Here are 10 crystals of space group Im-3m, each with its effective electron mass and mean nearest-neighbour distance as calculated by r2SCAN. The calculations were run in VASP 6.6.1.

| crystal | electron mass (mₑ) | mean nearest-neighbour distance (Å) |
|---|---|---|
| CsRb3Au4 | 0.26 | 3.59 |
| Cs4CdPb3Br12 | 0.30 | 3.12 |
| Cs3RbAu4 | 0.27 | 3.67 |
| La3Al4BiO12 | 1.18 | 2.04 |
| Cs4SnPb3Br12 | 0.21 | 3.19 |
| YAl3F12 | 0.59 | 1.81 |
| Cs4Cd3PbBr12 | 0.54 | 3.01 |
| Y3BiCl12 | 0.52 | 2.63 |
| Y3AlF12 | 0.63 | 2.00 |
| La3ScAl4O12 | 0.96 | 2.02 |

The effective electron mass and the mean nearest-neighbour distance are broadly linked in an inverse way, in that crystals with a larger effective electron mass mostly show a smaller mean nearest-neighbour distance. The tendency does not hold everywhere. Compared with YAl3F12, La3Al4BiO12 has a larger effective electron mass (1.18 mₑ against 0.59 mₑ) but a larger mean nearest-neighbour distance (2.04 Å against 1.81 Å). A further exception appears with Cs3RbAu4 and Cs4SnPb3Br12. The effective electron mass of Cs3RbAu4 is larger, at 0.27 mₑ compared with 0.21 mₑ for Cs4SnPb3Br12, but its mean nearest-neighbour distance, 3.67 Å, is larger than that of Cs4SnPb3Br12, which is 3.19 Å. The mean nearest-neighbour distance ranges from 1.81 Å for YAl3F12 up to 3.67 Å for Cs3RbAu4.